Overview of minimum optical phonon frequency, Young's modulus and formation energy in crystals of three elements

Each of the 11 crystals of three elements in the table was calculated with PET-OMAD-S in UPET, and the columns give the resulting minimum optical phonon frequency, Young's modulus and formation energy.

<table>
<tr><th>crystal</th><th>min. optical phonon at Γ (cm⁻¹)</th><th>Young's modulus (GPa)</th><th>formation energy (eV/atom)</th></tr>
<tr><td>Ta3VC4 (Pmmm)</td><td>67</td><td>422.99</td><td>−0.620</td></tr>
<tr><td>HfAlC2 (P4/mmm)</td><td>174</td><td>280.05</td><td>−0.107</td></tr>
<tr><td>Ta5NbC3 (P31m)</td><td>123</td><td>272.21</td><td>−0.635</td></tr>
<tr><td>Ga2IrRu (Heusler)</td><td>156</td><td>243.93</td><td>−0.423</td></tr>
<tr><td>NaSnN (P6_3mc)</td><td>44</td><td>98.28</td><td>−0.171</td></tr>
<tr><td>Si4Ge5Sn (Cm)</td><td>53</td><td>97.11</td><td>0.035</td></tr>
<tr><td>Ba2HgH6 (I4/mmm)</td><td>−197</td><td>51.81</td><td>−0.333</td></tr>
<tr><td>Li2InPb (P4/mmm)</td><td>−34</td><td>42.18</td><td>−0.297</td></tr>
<tr><td>MgPbAs2 (P3m1)</td><td>41</td><td>39.55</td><td>−0.061</td></tr>
<tr><td>Cd3Te2Se (P3m1)</td><td>27</td><td>38.37</td><td>−0.426</td></tr>
<tr><td>NaAg4Sb2 (R-3m)</td><td>39</td><td>36.81</td><td>−0.081</td></tr>
</table>

Where the Young's modulus is higher, the minimum optical phonon frequency is usually higher too. Ba2HgH6 has a higher Young's modulus than NaAg4Sb2 (51.81 GPa against 36.81 GPa), yet its minimum optical phonon frequency is lower: −197 cm⁻¹ against 39 cm⁻¹. Negative values in the phonon table denote imaginary frequencies. An imaginary frequency means the structure is not stable in this form.